Computed density of states near the Fermi level and change in volume per atom, point defects in crystals that contain silicon

The table lists the density of states near the Fermi level and change in volume per atom of 10 point defects in crystals that contain silicon, calculated with HSE06 in the unnamed plane-wave code.

\begin{tabular}{lrrrr}
\hline
crystal & crystal structure & defect & DOS within 0.4 eV of the Fermi level (states/eV per atom) & change in volume (\%) \\
\hline
BaSi2 & CdI2 type & 16.7\% Ta & 0.341 & -3.291 \\
Pt2Si & P-62m & 8.33\% Ni & 0.150 & -1.495 \\
ZrNi2Si2 & I4/mmm & Ti-doped, cell of 25 atoms & 0.414 & -1.143 \\
Hf3Si2 & P4/mbm & 2.78\% Nb & 0.491 & -0.477 \\
Zr5Si3 & P6\_3/mcm & As-doped, cell of 32 atoms & 0.388 & 0.012 \\
WSi2 & I4/mmm & Na-doped, cell of 48 atoms & 0.101 & 0.941 \\
YSi2 & I4\_1/amd & As-doped, cell of 30 atoms & 0.329 & 1.188 \\
NiSi & P2\_13 & Sn-doped, cell of 32 atoms & 0.256 & 2.912 \\
Cr3Si & Pm-3n & Sb-doped, cell of 32 atoms & 0.472 & 3.129 \\
CoSi2 & fluorite & Sn-doped, cell of 24 atoms & 0.161 & 6.733 \\
\hline
\end{tabular}

At 0.491 states/eV per atom, the density of states near the Fermi level of Hf3Si2 with 2.78% Nb is the highest. At 0.101 states/eV per atom, that of Na-doped WSi2 is the lowest. The density of states near the Fermi level gives no clear guide to the change in volume per atom here.